Crystals of space group R3m compared by mean nearest-neighbour distance, effective electron mass and birefringence

Below are 11 crystals of space group R3m with their mean nearest-neighbour distance, effective electron mass and birefringence, each calculated with PBEsol using the unnamed plane-wave code.

| crystal | mean nearest-neighbour distance (Å) | electron mass (mₑ) | birefringence, extraordinary less ordinary index |
|---|---|---|---|
| Al5As3P2 | 2.403 | 0.31 | 0.0000 |
| KClO3 | 1.769 | 1.19 | -0.1224 |
| MgZn3SiSnO8 | 1.878 | 0.26 | 0.0233 |
| ScAl2B2N5 | 1.715 | 2.05 | -0.0946 |
| Ca2ClF3 | 2.346 | 0.57 | -0.0157 |
| Al2GaB2N5 | 1.696 | 0.40 | -0.0178 |
| K2BrClO6 | 1.840 | 0.98 | -0.1349 |
| KLiNb2O6 | 1.980 | 0.81 | -0.1232 |
| Al2AsP | 2.392 | 0.32 | 0.0000 |
| KBrO3 | 1.908 | 0.67 | -0.1397 |
| Rb2IBrO6 | 2.007 | 0.61 | -0.1441 |

As a rule, a larger effective electron mass goes with a lower birefringence in this table. Compare ScAl2B2N5 and Rb2IBrO6: the effective electron mass is 2.05 mₑ against 0.61 mₑ, the birefringence -0.0946 against -0.1441, so ScAl2B2N5 combines a larger effective electron mass with a birefringence that is higher. The effective electron mass ranges from 0.26 mₑ for MgZn3SiSnO8 to 2.05 mₑ for ScAl2B2N5.